Crystals that contain aluminium: minimum direct gaps

Here are minimum direct gaps for 10 crystals that contain aluminium. The calculations used SCAN and were carried out in VASP. Geometries were taken from an LDA relaxation done beforehand. The column of mean atomic mass comes from the chemical formula alone. Some crystals in this set exist only on paper. Calculations of this kind cannot tell which ones can be made.

```
crystal,structure,minimum direct gap (eV),mean atomic mass (u)
Al3GaO6,R3,6.0,24.7
AlAgTe2,I-42d,1.6,97.5
AlGaSbAs,P3m1,0.7,73.3
AlGa2In2As5,Cm,0.8,77.1
Al4C3,R-3m,2.3,20.6
Al6As5P,P3m1,2.6,47.3
ScAlN2,P-6m2,2.4,25.0
La2AlGaO6,C2/m,4.6,47.1
Y2AlGa2InN6,P1,2.8,45.3
Al3BN4,P3m1,5.1,18.5
```

A higher mean atomic mass tends to go with a smaller minimum direct gap. Compare La2AlGaO6 with Al4C3. The mean atomic mass of La2AlGaO6, 47.1 u, is higher than the 20.6 u of Al4C3. The minimum direct gap of La2AlGaO6, 4.6 eV, is larger than the 2.3 eV of Al4C3. This goes against the tendency.

The mean minimum direct gap is 1.4 eV for the 3 crystals that contain arsenic. For the remaining crystals it is 3.5 eV. Compare Al3GaO6 with ScAlN2. Their mean atomic masses nearly match, at 24.7 u and 25.0 u. Their minimum direct gaps do not, at 6.0 eV and 2.4 eV. The minimum direct gap ranges from 0.7 eV for AlGaSbAs to 6.0 eV for Al3GaO6.